Below are the formation energy and mean nearest-neighbour distance of 16 crystals that contain tellurium. None of these numbers comes from experiment. They were all calculated in UPET at the PET-OMAD-S level.

```
crystal      structure  formation energy (eV/atom)  mean nearest-neighbour distance (Å)
Rb5AgTe3         P-62m                      -0.758                                3.212
ZnPbTeSe          P3m1                      -0.313                                2.662
Pb6Te5Se          P2/m                      -0.394                                3.162
Sr4Te3S          Pm-3m                      -1.792                                3.235
Al2GaInTe4        I222                      -0.208                                2.815
MgCdTe2             Cm                      -0.599                                2.792
ReTe2             Pa-3                       0.235                                2.675
MgHgTeSe        P4/mmm                      -0.528                                2.878
KScTeS            Pmm2                      -1.258                                2.679
ScNbTe3            R-3                      -0.750                                2.828
ScCuTeS           Pmm2                      -0.982                                2.435
MgAg2SnTe4       I-42m                      -0.246                                2.757
ZnCd3Te4         Pm-3m                      -0.220                                2.963
GeSn4PbTe6        C2/m                      -0.268                                3.084
Zn3Pb3TeS5        P3m1                      -0.437                                2.475
Mg3ZnHg2Te6       P3m1                      -0.509                                2.758
```

For ReTe2 the formation energy is 0.235 eV/atom. No crystal in the table goes above that. For Sr4Te3S it is -1.792 eV/atom, and none goes below. Now compare mean nearest-neighbour distance and formation energy. In this table there is no clear relation between them.

Compare two groups. Group one: the 4 crystals that contain sulfur, with a mean formation energy of -1.117 eV/atom. Group two: the rest, with -0.380 eV/atom. ReTe2 and KScTeS have nearly equal mean nearest-neighbour distance, 2.675 Å and 2.679 Å. Yet for ReTe2 the formation energy is 0.235 eV/atom, and for KScTeS it is -1.258 eV/atom.

These results say nothing about whether each crystal can be made. A few of them are known only on paper.